# Calculated ionisation energy, mean nearest-neighbour distance, electron affinity and minimum direct gap of films that contain gallium

The table lists the ionisation energy, mean nearest-neighbour distance, electron affinity and minimum direct gap of 11 films that contain gallium, as calculated with HSE06 in the unnamed code.

\begin{tabular}{lrrrrrr}
\hline
crystal & crystal structure & film & ionisation energy (eV) & mean nearest-neighbour distance (Å) & electron affinity (eV) & minimum direct gap (eV) \\
\hline
Al2Ga3SbP4(11-20) & R3m & 7.9 Å & 5.51 & 2.37 & 4.0 & 1.869 \\
TaGaO4(001) & P2/c & 9.9 Å & 8.01 & 1.89 & 3.4 & 4.577 \\
GaAlSb2(110) & I-42d & 4.3 Å & 5.38 & 2.61 & 3.6 & 1.976 \\
Ga2GeTe(110) & I-42d & 4.2 Å & 5.39 & 2.50 & 3.7 & 1.769 \\
GaBiO3(001) & Pcca & 14.9 Å & 5.42 & 1.90 & 2.4 & 3.008 \\
GaAlAs2(110) & I-42d & 10.0 Å & 5.59 & 2.44 & 4.2 & 1.960 \\
SrAlGaSe4(101) & P4/nbm & 12.0 Å & 6.37 & 2.47 & 3.5 & 2.878 \\
Ga2In2Te5S(010) & Cm & 4.2 Å & 6.09 & 2.56 & 4.1 & 2.053 \\
Ga2O3(100) & Pbcn & 14.7 Å & 7.52 & 1.91 & 3.5 & 4.130 \\
ZnGaAgSe3(010) & Cm & 10.0 Å & 6.19 & 2.43 & 3.9 & 2.328 \\
Zn2GaNO2(100) & Cmc2\_1 & 4.8 Å & 6.10 & 1.90 & 3.1 & 3.008 \\
\hline
\end{tabular}

Of all entries, the electron affinity is largest for GaAlAs2(110) (4.2 eV) and smallest for GaBiO3(001) (2.4 eV). Crystals with a larger electron affinity tend to have a smaller minimum direct gap. An exception is formed by Ga2In2Te5S(010) and Ga2GeTe(110): the electron affinity of Ga2In2Te5S(010) (4.1 eV) is larger than that of Ga2GeTe(110) (3.7 eV), yet its minimum direct gap (2.053 eV) is larger than that of Ga2GeTe(110) (1.769 eV). For TaGaO4(001) relative to GaBiO3(001), too, the tendency is not observed. With 3.4 eV against 2.4 eV, the electron affinity of TaGaO4(001) is larger, whereas its minimum direct gap of 4.577 eV is larger than the value of 3.008 eV found for GaBiO3(001). Averaged over the 4 crystals that contain oxygen, the electron affinity is 3.1 eV. For the other crystals the average is 3.9 eV.